Calculated values: lattice parameter c, density and formation energy of crystals of the WC type

The table lists the lattice parameter c, density and formation energy of 8 crystals of the WC type, calculated with rSCAN in VASP.

```json
[
  {"crystal": "NiCu", "c (Å)": 4.11, "density (g/cm³)": 9.341, "formation energy (eV/atom)": 0.052},
  {"crystal": "WC", "c (Å)": 2.84, "density (g/cm³)": 15.590, "formation energy (eV/atom)": -0.234},
  {"crystal": "WN", "c (Å)": 2.90, "density (g/cm³)": 16.076, "formation energy (eV/atom)": -0.195},
  {"crystal": "WGe", "c (Å)": 3.55, "density (g/cm³)": 13.427, "formation energy (eV/atom)": 0.237},
  {"crystal": "WSi", "c (Å)": 3.48, "density (g/cm³)": 11.841, "formation energy (eV/atom)": -0.049},
  {"crystal": "InN", "c (Å)": 2.92, "density (g/cm³)": 8.185, "formation energy (eV/atom)": 0.460},
  {"crystal": "VN", "c (Å)": 2.64, "density (g/cm³)": 6.339, "formation energy (eV/atom)": -1.390},
  {"crystal": "MoN", "c (Å)": 2.84, "density (g/cm³)": 9.064, "formation energy (eV/atom)": -0.466}
]
```

Crystals with a larger lattice parameter c generally have a higher formation energy as well. NiCu has a larger lattice parameter c than InN (4.11 Å against 2.92 Å), yet its formation energy is lower, at 0.052 eV/atom against 0.460 eV/atom.

Among the crystals listed, NiCu has the largest lattice parameter c, at 4.11 Å, and VN the smallest lattice parameter c, at 2.64 Å. Of the entries, 4 contain nitrogen. Their lattice parameter c averages 2.83 Å, against 3.50 Å for the others. Along the series WC 2.84 Å, WSi 3.48 Å, WGe 3.55 Å, in which a single element descends one group, each step gives a higher value of the lattice parameter c.